## Values of bulk modulus, Young's modulus and volume per atom for crystals that contain tantalum

Each row holds one of 10 crystals that contain tantalum. The columns give bulk modulus, Young's modulus and volume per atom. The values come from calculations with MACE-MPA-0 in MACE 0.3.16.

| crystal | bulk modulus (GPa) | Young's modulus (GPa) | volume per atom (Å³) |
|---|---|---|---|
| Li2Ta3MnO8 (R3m) | 92 | 79.5 | 12.0 |
| Ta2Al5Ru (P4/mmm) | 173 | 159.2 | 15.6 |
| TaO (Pm-3m) | 229 | 247.2 | 12.8 |
| Ta2Co3NiRu2 (C2/m) | 246 | 281.0 | 13.2 |
| Ta2Nb3VN6 (P3) | 260 | 223.2 | 11.1 |
| Ta8B3C (P422) | 262 | 319.0 | 13.6 |
| Ta6CN2 (P312) | 295 | 292.8 | 13.7 |
| Ta2N (P-31m) | 311 | 285.1 | 13.6 |
| TiTaNbIr9 (P4mm) | 356 | 502.8 | 15.0 |
| Ta3WC4 (Pm-3m) | 397 | 496.9 | 11.0 |

No clear link between the volume per atom and the Young's modulus appears in these data. The volume per atom is largest for Ta2Al5Ru (15.6 Å³). It is smallest for Ta3WC4 (11.0 Å³). Compare Ta2Nb3VN6 and Ta3WC4. Their volume per atom is almost equal: 11.1 Å³ and 11.0 Å³. Their Young's modulus is not: 223.2 GPa and 496.9 GPa.